For 7 elemental crystals, we calculated the minimum direct gap, mean nearest-neighbour distance and longitudinal speed of sound using PBEsol as implemented in the unnamed code, and the results are collected here.

| crystal | minimum direct gap (eV) | mean nearest-neighbour distance (Å) | longitudinal speed of sound (km/s) |
|---|---|---|---|
| Se (P3_121) | 0.4 | 2.4373 | 3.2 |
| Si (Cmcm) | 0.5 | 2.3391 | 8.1 |
| Si (P6_3/mmc) | 1.0 | 2.3477 | 8.7 |
| Si (diamond) | 2.5 | 2.3529 | 8.7 |
| C (I4/mmm) | 4.5 | 1.5161 | 17.1 |
| C (diamond) | 5.6 | 1.5390 | 18.0 |
| C (P6_3/mmc) | 4.9 | 1.5344 | 18.1 |

C (P6_3/mmc) shows the highest longitudinal speed of sound in the table, at 18.1 km/s, while Se shows the lowest, at 3.2 km/s. Crystals with a larger minimum direct gap tend to have a higher longitudinal speed of sound as well. C (diamond) and C (P6_3/mmc) go against this trend: C (diamond) has the larger minimum direct gap of the two (5.6 eV against 4.9 eV), yet its longitudinal speed of sound is lower (18.0 km/s against 18.1 km/s).